We run HSE06 calculations in PySCF on 17 crystals that contain aluminium and collect their band gaps in the table below. We don't relax the structures in these runs. That step uses PBEsol, a different method, and happens first. The formula alone fixes the mean atomic mass, so that column needs no calculation.

```
crystal            band gap (eV)  mean atomic mass (u)
Al2In2Sb3P (Pmm2)           0.99                    85
GaAlAs2 (Pmc2_1)            1.76                    62
Al2In2As3P (Pmm2)           1.62                    67
AlB3N4 (P-43m)              5.01                    14
Al3InN4 (P3m1)              2.55                    31
ScZnAlSnN4 (Pm)             1.98                    39
Al2PN (P3m1)                0.25                    25
AlInP2 (P-4m2)              2.31                    51
AlIn2P3 (P3m1)              1.98                    58
AlN (zinc blende)           4.62                    20
Al2In2Bi3P (Pmm2)           0.00                   118
InAlN2 (P-4m2)              2.27                    42
Al2InSb3 (I-4m2)            1.49                    89
AlIn3N4 (P3m1)              1.17                    53
Al4SbP3 (P-43m)             1.16                    40
AlIn2Sb3 (P3m1)             0.76                   104
AlP (zinc blende)           2.39                    29
```

The band gap runs from 0.00 eV for Al2In2Bi3P up to 5.01 eV for AlB3N4. Band gap and mean atomic mass tend to pull in opposite directions here: a larger band gap usually comes with a lower mean atomic mass. Not every pair follows it. AlIn2P3 has a band gap of 1.98 eV and Al2PN one of 0.25 eV, but the mean atomic mass of AlIn2P3 is 58 u, which is higher than the 25 u of Al2PN. Another pair that doesn't fit is GaAlAs2 and Al4SbP3. If you put their numbers side by side, the band gap is 1.76 eV for GaAlAs2 and 1.16 eV for Al4SbP3, so GaAlAs2 has the larger band gap. The mean atomic mass, though, is 62 u for GaAlAs2 and 40 u for Al4SbP3, which makes it higher for GaAlAs2. The band gap decreases all the way along this series, where only one element moves down its group: Al2In2As3P 1.62 eV, Al2In2Sb3P 0.99 eV, Al2In2Bi3P 0.00 eV.